### Lattice parameter c, lattice parameter b and volume per atom of crystals of space group P2_1 that contain selenium

We calculate the lattice parameter c, lattice parameter b and volume per atom of 6 crystals of space group P2_1 that contain selenium. We use PBEsol and run the calculations in the unnamed plane-wave code. The table below shows the results. The column of mean atomic mass needs no calculation. The formula determines it.

| crystal | c (Å) | mean atomic mass (u) | b (Å) | volume per atom (Å³) |
|---|---|---|---|---|
| Pt2TeSeS2 | 5.79 | 110.1 | 8.163 | 22.1 |
| Pd2TeSe3 | 6.27 | 96.2 | 6.249 | 20.4 |
| Ru2TeSe3 | 6.04 | 94.4 | 6.042 | 18.4 |
| HfTiSe4 | 6.48 | 90.4 | 6.462 | 21.2 |
| Pd2TeSeS2 | 5.81 | 80.6 | 7.966 | 21.7 |
| ZnH4SeN2 | 7.21 | 22.0 | 6.386 | 11.0 |

The volume per atom and the lattice parameter b tend to rise together. A larger volume per atom usually goes with a larger lattice parameter b. ZnH4SeN2 has a volume per atom of 11.0 Å³ and a lattice parameter b of 6.386 Å. Pd2TeSe3 has a larger volume per atom, 20.4 Å³. Its lattice parameter b, 6.249 Å, is nonetheless smaller. This pair goes against the trend. The lattice parameter b of Pt2TeSeS2 is 8.163 Å. This is the largest value here. The smallest value belongs to Ru2TeSe3, at 6.042 Å.